Point defects in crystals that contain silicon: maximum shift of a host atom and outward shift of the neighbours

Listed below are maximum shift of a host atom and outward shift of the neighbours of 6 point defects in crystals that contain silicon. All values were calculated with Tersoff using LAMMPS.

```
crystal  crystal structure                                              defect  max. shift of a host atom (Å)  mean outward shift of neighbours (Å)
SiGe4                 C2/m   Si-on-Ge antisite (site 4 of 4), cell of 30 atoms                           0.03                                 -0.03
Si5Ge2                  Cm  Ge-on-Si antisite (site 9 of 10), cell of 28 atoms                           0.04                                  0.03
Si7Ge5                P3m1   Ge-on-Si antisite (site 2 of 7), cell of 36 atoms                           0.04                                  0.03
SiGe           zinc blende                        Si vacancy, cell of 53 atoms                           0.14                                  0.14
Si5Ge3                  Cm          Ge vacancy (site 2 of 3), cell of 31 atoms                           0.23                                  0.18
Si11Ge               P-4m2          Si vacancy (site 3 of 6), cell of 47 atoms                           0.22                                  0.22
```

Outward shift of the neighbours and maximum shift of a host atom tend to rise together in this table. The Si vacancy in Si11Ge and the Ge vacancy in Si5Ge3 go against this tendency. The outward shift of the neighbours of the Si vacancy in Si11Ge is 0.22 Å and that of the Ge vacancy in Si5Ge3 is 0.18 Å, but the maximum shift of a host atom of the Si vacancy in Si11Ge, 0.22 Å, is smaller than that of the Ge vacancy in Si5Ge3, 0.23 Å.